## Results for elemental crystals: density of states near the Fermi level and Fermi velocity

Below are the density of states near the Fermi level and Fermi velocity for 19 elemental crystals. I obtained every value from PW91 calculations run in Elk 10.4.9. I did not relax the structures in this step. They come from an earlier relaxation with PBEsol.

| crystal | structure | DOS within 0.2 eV of the Fermi level (states/eV per atom) | mean Fermi velocity (×10⁵ m/s) |
|---|---|---|---|
| La | bcc | 2.8 | 3.1 |
| Pd | hcp | 2.3 | 2.5 |
| Ti | bcc | 2.2 | 3.1 |
| Ti | fcc | 1.7 | 3.6 |
| Ni | fcc | 1.6 | 2.9 |
| Mn | fcc | 1.4 | 4.1 |
| Ta | bcc | 1.3 | 6.1 |
| Fe | hcp | 1.2 | 3.8 |
| Co | fcc | 1.1 | 3.7 |
| Ti | hcp | 1.1 | 2.8 |
| Ti | P6/mmm | 1.0 | 2.3 |
| Ir | fcc | 0.9 | 8.0 |
| Co | hcp | 0.8 | 3.8 |
| Mo | bcc | 0.6 | 8.1 |
| In | fcc | 0.5 | 14.3 |
| In | bcc | 0.5 | 15.2 |
| Al | P6_3/mmc | 0.4 | 13.0 |
| Cu | fcc | 0.3 | 11.0 |
| Ag | fcc | 0.3 | 14.3 |

As far as I can see, the density of states near the Fermi level tends to run against the Fermi velocity: where the Fermi velocity is higher, the density of states near the Fermi level is usually lower. The trend does not hold for Ti (fcc) and Ti (P6/mmm). Although the Fermi velocity of Ti (fcc) is higher (3.6 ×10⁵ m/s compared with 2.3 ×10⁵ m/s), its density of states near the Fermi level of 1.7 states/eV per atom is higher than the 1.0 states/eV per atom of Ti (P6/mmm).